### Crystals of the CsCl type: calculated Drude plasma energy and volume per atom

This table collects PBEsol results for the Drude plasma energy and volume per atom of 14 crystals of the CsCl type. I performed the calculations with the unnamed code.

| crystal | Drude plasma energy (eV) | volume per atom (Å³) |
|---|---|---|
| CoB | 5.09 | 7.4 |
| GaCo | 4.24 | 11.5 |
| AlNi | 7.24 | 11.7 |
| OsSi | 6.16 | 12.6 |
| NiMo | 6.83 | 12.9 |
| AlRh | 4.92 | 13.1 |
| WSi | 8.16 | 13.9 |
| TiCu | 4.22 | 14.0 |
| AlPt | 8.06 | 14.3 |
| TaAl | 6.24 | 16.3 |
| HfOs | 4.51 | 16.8 |
| ZrMo | 8.67 | 18.0 |
| AuSn | 9.25 | 21.1 |
| BaCd | 4.67 | 35.7 |

I find no clear relation between the Drude plasma energy and the volume per atom in this set.